We calculated the minimum direct gaps of 12 crystals that contain zinc with LAK, using VASP. The results are summarized in the table. Structural relaxation was done beforehand, with r2SCAN. Unlike the other columns, the mean atomic mass is taken from the formula, not calculated.

| crystal | structure | minimum direct gap (eV) | mean atomic mass (u) |
|---|---|---|---|
| Zn2GeSnO6 | C2/m | 2.42 | 42 |
| Zn2CdHgS4 | Cm | 1.63 | 72 |
| Mg2ZnO3 | P6_3mc | 2.82 | 27 |
| Zn4Te3Se | P-4m2 | 1.90 | 90 |
| HfZn2SiO6 | P2_1/c | 4.33 | 43 |
| Zn2CdWO6 | Imm2 | 1.68 | 52 |
| ZnAlInO4 | Imma | 3.05 | 39 |
| ZnGeP2 | I-42d | 2.01 | 50 |
| CaZn2P2 | P-3m1 | 1.90 | 47 |
| ZnSn4Se5 | I4/mmm | 0.94 | 94 |
| Ba2ZnGe2O7 | P-42_1m | 3.94 | 50 |
| ZnS | P6_3mc | 3.24 | 49 |

On the whole, the mean atomic mass and the minimum direct gap move in opposite directions: a higher mean atomic mass mostly goes with a smaller minimum direct gap. For Ba2ZnGe2O7 and Zn2GeSnO6, the relation is reversed. The mean atomic mass of Ba2ZnGe2O7 is higher (50 u against 42 u), but its minimum direct gap is larger (3.94 eV against 2.42 eV). The mean minimum direct gap is 3.04 eV among the 6 crystals that contain oxygen and 1.94 eV among those that do not. Of all entries, ZnSn4Se5 shows the smallest minimum direct gap, 0.94 eV, while HfZn2SiO6 shows the largest, 4.33 eV.